Computed density of states near the Fermi level and density across crystals of space group P3m1

Here we compare density of states near the Fermi level and density for 9 crystals of space group P3m1. The values come from calculations with PBEsol, run in Quantum ESPRESSO 7.5.

\begin{tabular}{lrr}
\hline
crystal & DOS within 0.2 eV of the Fermi level (states/eV per atom) & density (g/cm³) \\
\hline
GaB2AsN2 & 0.05 & 5.20 \\
Si2Sn5C & 0.31 & 5.29 \\
In2BAs3 & 0.07 & 5.55 \\
SnC5 & 0.16 & 5.76 \\
HfTiC2 & 0.10 & 7.83 \\
GaNiCu & 0.56 & 8.74 \\
Al2GaPt2 & 0.17 & 10.72 \\
HfTaNbN3 & 0.38 & 12.72 \\
WMoC & 0.46 & 13.15 \\
\hline
\end{tabular}

Density and density of states near the Fermi level tend to move together. Where the density is higher, the density of states near the Fermi level is mostly higher. Take HfTiC2 and Si2Sn5C. HfTiC2 has the higher density, 7.83 g/cm³ against 5.29 g/cm³. But its density of states near the Fermi level is lower, 0.10 states/eV per atom against 0.31 states/eV per atom. The same happens with HfTaNbN3 and GaNiCu. Here HfTaNbN3 has a higher density (12.72 g/cm³, compared with 8.74 g/cm³ for GaNiCu). Its density of states near the Fermi level, however, is lower. The values are 0.38 states/eV per atom for HfTaNbN3 and 0.56 states/eV per atom for GaNiCu. Compare GaB2AsN2 with Si2Sn5C. Their density values, 5.20 g/cm³ and 5.29 g/cm³, nearly match. Their density of states near the Fermi level values, 0.05 states/eV per atom and 0.31 states/eV per atom, clearly do not. Density spans from 5.20 g/cm³ for GaB2AsN2 to 13.15 g/cm³ for WMoC. So WMoC has the highest density and GaB2AsN2 the lowest density.